**Outward shift of the neighbours and maximum gap near the Fermi level of point defects in crystals that contain aluminium**

Here are the calculated outward shift of the neighbours and maximum gap near the Fermi level of 9 point defects in crystals that contain aluminium. Method: PBEsol, run in GPAW 26.7.0.

<table>
<tr><th>crystal</th><th>crystal structure</th><th>defect</th><th>mean outward shift of neighbours (Å)</th><th>max. gap near the Fermi level (eV)</th></tr>
<tr><td>Ga3AlAs4</td><td>Pm</td><td>Ga vacancy (site 5 of 6), cell of 31 atoms</td><td>-0.24</td><td>0.478</td></tr>
<tr><td>AlInAsP</td><td>Cc</td><td>As vacancy, cell of 31 atoms</td><td>-0.21</td><td>0.494</td></tr>
<tr><td>AlGa5As6</td><td>Pm</td><td>Ga vacancy (site 1 of 5), cell of 23 atoms</td><td>-0.22</td><td>0.505</td></tr>
<tr><td>Al2Se3</td><td>Cc</td><td>Al vacancy (site 2 of 2), cell of 29 atoms</td><td>-0.24</td><td>0.770</td></tr>
<tr><td>AlGa4As5</td><td>I-4</td><td>Al-on-Ga antisite, cell of 30 atoms</td><td>-0.01</td><td>0.786</td></tr>
<tr><td>ZnAl4CdO8</td><td>Cm</td><td>O vacancy (site 2 of 8), cell of 27 atoms</td><td>0.26</td><td>0.978</td></tr>
<tr><td>Al2AsP</td><td>P-4m2</td><td>As-on-P antisite, cell of 32 atoms</td><td>0.06</td><td>1.128</td></tr>
<tr><td>AlBN2</td><td>R3m</td><td>B-on-Al antisite, cell of 28 atoms</td><td>-0.20</td><td>3.115</td></tr>
<tr><td>LiAlH4</td><td>I4_1/a</td><td>Li vacancy, cell of 59 atoms</td><td>0.03</td><td>3.457</td></tr>
</table>

- In maximum gap near the Fermi level, the Ga vacancy in Ga3AlAs4 sits at the bottom with 0.478 eV. The Li vacancy in LiAlH4 sits at the top with 3.457 eV.
- In most cases, the crystal with the larger maximum gap near the Fermi level also has the larger outward shift of the neighbours.
- The Al vacancy in Al2Se3 and the As vacancy in AlInAsP break the trend. With 0.770 eV, the maximum gap near the Fermi level of the Al vacancy in Al2Se3 is larger than the 0.494 eV of the As vacancy in AlInAsP. The outward shift of the neighbours of the Al vacancy in Al2Se3 is smaller, though: -0.24 Å against -0.21 Å.